# Outward shift of the neighbours and maximum shift of a host atom in a set of point defects in crystals that contain bromine

To get a feel for how such data can be read, we start from a table of 7 point defects in crystals that contain bromine. Their outward shift of the neighbours and maximum shift of a host atom were calculated with PBEsol in VASP 6.6.1.

| crystal | crystal structure | defect | mean outward shift of neighbours (Å) | max. shift of a host atom (Å) |
|---|---|---|---|---|
| Cs2BrCl | P4/mmm | Br vacancy, cell of 31 atoms | -0.01 | 0.016 |
| CsRbSnBr6 | F-43m | Rb-on-Cs antisite, cell of 36 atoms | -0.03 | 0.027 |
| Ba2BrClF2 | P4mm | F vacancy, cell of 23 atoms | 0.03 | 0.041 |
| LiAg2BrCl2 | P3m1 | Li vacancy, cell of 23 atoms | 0.10 | 0.124 |
| BaBrF | P4/nmm | Ba vacancy, cell of 23 atoms | 0.25 | 0.256 |
| Li3Ag3BrCl5 | P3m1 | Ag vacancy (site 2 of 3), cell of 35 atoms | 0.03 | 0.282 |
| Na4TlBrCl4 | R-3m | Cl vacancy (next to 6 Na), cell of 29 atoms | 0.22 | 0.321 |

If we sort the table by maximum shift of a host atom, the Cl vacancy in Na4TlBrCl4 comes out on top with 0.321 Å, and the Br vacancy in Cs2BrCl sits at the bottom with 0.016 Å. The maximum shift of a host atom and the outward shift of the neighbours generally go up together here: where the maximum shift of a host atom is larger, the outward shift of the neighbours is usually larger too. The comparison of the Ag vacancy in Li3Ag3BrCl5 with the Li vacancy in LiAg2BrCl2 goes against the trend. Although the Ag vacancy in Li3Ag3BrCl5 has the larger maximum shift of a host atom of the two, 0.282 Å rather than 0.124 Å, its outward shift of the neighbours is smaller: 0.03 Å against 0.10 Å.